This table covers mean nearest-neighbour distance and band gap for 14 single layers. The numbers come from calculations. They were run in the unnamed plane-wave code with PBEsol.

\begin{tabular}{lrr}
\hline
crystal & mean nearest-neighbour distance (Å) & band gap (eV) \\
\hline
PdPtCl4 & 2.287 & 1.336 \\
VWSe2S2 & 2.390 & 0.000 \\
Sn2BiPCl2 & 2.447 & 0.378 \\
TaS2 & 2.460 & 0.000 \\
NbS2 & 2.462 & 0.000 \\
Ta2Sn4TeSeS10 & 2.493 & 0.000 \\
BiSb3Br4O4 & 2.518 & 1.720 \\
Zr2VWSe8 & 2.553 & 0.000 \\
HfTeS & 2.637 & 0.000 \\
MgCdBr4 & 2.694 & 3.453 \\
WMo3Te8 & 2.705 & 1.176 \\
W3MoTe8 & 2.708 & 1.188 \\
MnFeI4 & 2.800 & 0.000 \\
YTe2I2 & 2.860 & 1.024 \\
\hline
\end{tabular}

YTe2I2 has the largest mean nearest-neighbour distance in the table, at 2.860 Å. PdPtCl4 has the smallest, at 2.287 Å. There is no clear trend between the band gap and the mean nearest-neighbour distance. High and low values are mixed.